The table below lists the lattice parameter a, maximum zone-centre phonon frequency without LO shift and Poisson's ratio of 9 crystals of space group Pmm2, all calculated with SevenNet-0+D3(BJ) in SevenNet 0.13.0.

```
crystal,a (Å),"max. phonon at Γ, no LO shift (cm⁻¹)",Poisson's ratio
WMo3S8,3.156,418.7,0.300
Ti2BrN2F,3.189,551.1,0.267
Ga4SbAsP2,3.953,332.3,0.338
YAgSO,4.158,362.9,0.356
Ti2BrN2Cl,3.308,535.2,0.245
Ti2IBrN2,3.422,499.0,0.250
Al2SbAs,4.151,335.6,0.344
NaLiTa2O6,3.947,865.4,0.306
HfTiN2Cl2,3.389,605.4,0.242
```

YAgSO has the highest Poisson's ratio in the table at 0.356, while HfTiN2Cl2 has the lowest at 0.242. On the whole, a larger lattice parameter a goes along with a higher Poisson's ratio in this set. This does not hold for HfTiN2Cl2 and WMo3S8: the lattice parameter a of HfTiN2Cl2 is larger (3.389 Å compared with 3.156 Å), but its Poisson's ratio is lower, 0.242 against 0.300.